The table lists the outward shift of the neighbours, density of states near the Fermi level and maximum shift of a host atom of 7 iron vacancies in crystals that contain boron, calculated with PBEsol in the unnamed plane-wave code.

| crystal | crystal structure | defect | mean outward shift of neighbours (Å) | DOS within 0.4 eV of the Fermi level (states/eV per atom) | max. shift of a host atom (Å) |
|---|---|---|---|---|---|
| FeCoB | Ima2 | Fe vacancy, +1.5% biaxial strain in the (001) plane, cell of 23 atoms | 0.0 | 0.86 | 0.090 |
| Fe2B | I4/mcm | Fe vacancy, cell of 23 atoms | 0.0 | 0.88 | 0.152 |
| FeNiB2 | Amm2 | Fe vacancy, cell of 23 atoms | 0.0 | 0.44 | 0.094 |
| FeCo2NiB2 | Cm | Fe vacancy, cell of 35 atoms | 0.0 | 1.00 | 0.083 |
| Fe6Ge2B | P-62m | Fe vacancy (13-fold site), cell of 26 atoms | 0.0 | 0.69 | 0.116 |
| FeCoB2 | Pmn2_1 | Fe vacancy, cell of 31 atoms | 0.0 | 0.65 | 0.096 |
| FeNi3B4 | Pm | Fe vacancy, cell of 31 atoms | 0.0 | 0.40 | 0.112 |

For these crystals, knowing the maximum shift of a host atom says little about the density of states near the Fermi level. Averaged over the 3 crystals that contain cobalt, the density of states near the Fermi level is 0.84 states/eV per atom, against 0.60 states/eV per atom for the rest. The highest density of states near the Fermi level in the table belongs to the Fe vacancy in FeCo2NiB2, at 1.00 states/eV per atom, and the lowest density of states near the Fermi level to the Fe vacancy in FeNi3B4, at 0.40 states/eV per atom.